Each row of the table is one of 12 crystals of space group I422. The columns give the minimum optical phonon frequency, elastic constant C13 and formation energy from PET-OMat-S calculations. UPET was used for all of them.

| crystal | min. optical phonon at Γ (cm⁻¹) | C13 (GPa) | formation energy (eV/atom) |
|---|---|---|---|
| Al4CuIr | 114 | 78.7 | -0.414 |
| Al4CuRu | 102 | 24.7 | -0.315 |
| Ga4CuIr | 85 | 79.1 | -0.227 |
| Al4CuAu | 70 | 75.3 | -0.167 |
| ScNbSn4 | 64 | 25.4 | -0.200 |
| In4CuPd | 63 | 55.0 | -0.186 |
| ScNbPb4 | 51 | 31.0 | 0.027 |
| AuRhPb4 | 33 | 46.9 | -0.055 |
| In4CuAu | 33 | 58.0 | -0.077 |
| Nb2Se8I | 31 | 4.7 | -0.565 |
| V2Se8I | 29 | 4.2 | -0.436 |
| HgPdPb4 | -36 | 23.0 | -0.077 |

Of all crystals in the table, Ga4CuIr has the highest elastic constant C13, at 79.1 GPa. The lowest elastic constant C13 belongs to V2Se8I, at 4.2 GPa. A higher elastic constant C13 usually means a higher minimum optical phonon frequency in this table. The link is a tendency, not an exact one. In4CuAu and Al4CuRu do not fit the tendency. In4CuAu has a higher elastic constant C13 (58.0 GPa, against 24.7 GPa for Al4CuRu). Its minimum optical phonon frequency is lower all the same (33 cm⁻¹, against 102 cm⁻¹). The 6 crystals that contain copper have a mean elastic constant C13 of 61.8 GPa. The others have a mean of 22.5 GPa. A phonon frequency below zero appears in this table. This sign denotes an imaginary frequency. So the structure is not stable in this form.